**Calculated band gaps for crystals of space group P-43m**

The following 10 crystals of space group P-43m were calculated with r2SCAN in GPAW 26.7.0. The table gives their band gaps. The calculations use geometries relaxed earlier with PBEsol. The mean atomic mass is computed from the formula and is not an output of the calculations.

```json
[
  {"crystal": "LiAlH4", "band gap (eV)": 4.442, "mean atomic mass (u)": 6.3},
  {"crystal": "Rb4SnS4", "band gap (eV)": 2.563, "mean atomic mass (u)": 65.4},
  {"crystal": "Zn4SeS3", "band gap (eV)": 2.465, "mean atomic mass (u)": 54.6},
  {"crystal": "K4SnS4", "band gap (eV)": 2.370, "mean atomic mass (u)": 44.8},
  {"crystal": "Zn4Se3S", "band gap (eV)": 2.082, "mean atomic mass (u)": 66.3},
  {"crystal": "HfTlCu3Se4", "band gap (eV)": 1.956, "mean atomic mass (u)": 98.8},
  {"crystal": "AlGa3P4", "band gap (eV)": 1.904, "mean atomic mass (u)": 45.0},
  {"crystal": "Ga3AlAs4", "band gap (eV)": 1.350, "mean atomic mass (u)": 67.0},
  {"crystal": "AlGa3Bi4", "band gap (eV)": 0.000, "mean atomic mass (u)": 134.0},
  {"crystal": "In4AsN3", "band gap (eV)": 0.000, "mean atomic mass (u)": 72.0}
]
```

As a rule, the band gap falls as the mean atomic mass rises, although individual crystals deviate. Rb4SnS4 is an exception to this: its mean atomic mass is higher than that of K4SnS4 (65.4 u against 44.8 u), yet its band gap is larger (2.563 eV against 2.370 eV). Likewise, Zn4Se3S has a higher mean atomic mass than AlGa3P4 (66.3 u and 45.0 u), while its band gap of 2.082 eV is larger than the 1.904 eV found for AlGa3P4.